**Mean nearest-neighbour distance, energy above the bulk and density of states near the Fermi level for a set of sheets that contain indium**

For 6 sheets that contain indium, the mean nearest-neighbour distance, energy above the bulk and density of states near the Fermi level given below were obtained from rev-vdW-DF2 calculations carried out in VASP.

| crystal | form | mean nearest-neighbour distance (Å) | energy above the bulk (J/m²) | DOS within 0.2 eV of the Fermi level (states/eV per atom) |
|---|---|---|---|---|
| In2BiAs | 2 layers | 2.894 | 0.674 | 0.258 |
| In2Te3 | 2 layers | 2.954 | 0.409 | 0.392 |
| TaInPI | single layer | 2.619 | 0.324 | 0.585 |
| MnInPCl | single layer | 2.541 | 0.391 | 0.604 |
| GaIn2SeS3 | single layer | 2.480 | 0.266 | 0.424 |
| VInGeC | 4 layers | 2.319 | 0.486 | 0.378 |

No crystal in the table exceeds the density of states near the Fermi level of MnInPCl (0.604 states/eV per atom), and none falls below that of In2BiAs (0.258 states/eV per atom). A higher energy above the bulk is, for most entries, accompanied by a lower density of states near the Fermi level. Compared with GaIn2SeS3, MnInPCl combines a higher energy above the bulk (0.391 J/m² versus 0.266 J/m²) with a higher density of states near the Fermi level (0.604 states/eV per atom versus 0.424 states/eV per atom), contrary to the tendency stated above.